This table collects calculated degree of spin polarisation near the Fermi level and maximum atomic spin moment for 12 crystals that contain gadolinium, obtained with r2SCAN in VASP. Before these calculations, the structures were relaxed with PBE.

```
crystal            degree of spin polarisation (%)  max. spin moment of an atom (μB)
GdFe2Ge2 (I4/mmm)                               43                              6.85
GdCo2Ge2 (I4/mmm)                               23                              6.83
Gd2AgGe2 (P4/mbm)                               19                              6.86
Gd2MnAlO6 (R-3)                                100                              6.76
GdV2Ge2 (I4/mmm)                                21                              6.86
GdNiRuSi2 (I-4m2)                                6                              6.83
GdMn2Ge2 (I4/mmm)                               19                              6.84
Gd3AlC (Pm-3m)                                  19                              6.83
GdY (R-3m)                                      38                              7.23
GdFePt (Imma)                                   26                              6.68
GdCo5 (P6/mmm)                                  76                              6.60
GdB2C2 (P4/mbm)                                  3                              6.78
```

In this set, the degree of spin polarisation near the Fermi level does not follow the maximum atomic spin moment in any clear way. Although Gd2MnAlO6 and GdB2C2 are close in maximum atomic spin moment (6.76 μB against 6.78 μB), their degrees of spin polarisation near the Fermi level are 100 % and 3 %.